I ran PBE calculations in CP2K for 8 point defects in crystals that contain sulfur, and the table below gives the gap between filled and empty levels and maximum atomic spin moment that came out of them.

| crystal | crystal structure | defect | gap between filled and empty levels (eV) | max. spin moment of an atom (μB) |
|---|---|---|---|---|
| SnBiSbS4 | – | As-doped, sheet, cell of 28 atoms | 0.000 | 0.23 |
| S | P3_221 | Sb-doped, cell of 27 atoms | 0.837 | 0.83 |
| CdHgSeS | R3m | Hg vacancy, cell of 27 atoms | 0.000 | 0.00 |
| LiGaS2 | I-42d | As-doped, cell of 32 atoms | 0.723 | 0.83 |
| MnS | I-4m2 | C interstitial, +2% biaxial strain in the (001) plane, cell of 33 atoms | 0.000 | 4.61 |
| Zr2Sn2SeS7 | Cm | P-doped, cell of 24 atoms | 0.019 | 0.73 |
| Cr4AlCuS8 | F-43m | Cd-doped, cell of 28 atoms | 0.000 | 3.25 |
| HgSO4 | – | Ga-doped, sheet, cell of 24 atoms | 0.417 | 0.80 |

Sorting the table by maximum atomic spin moment does not bring the gap between filled and empty levels into any recognisable order.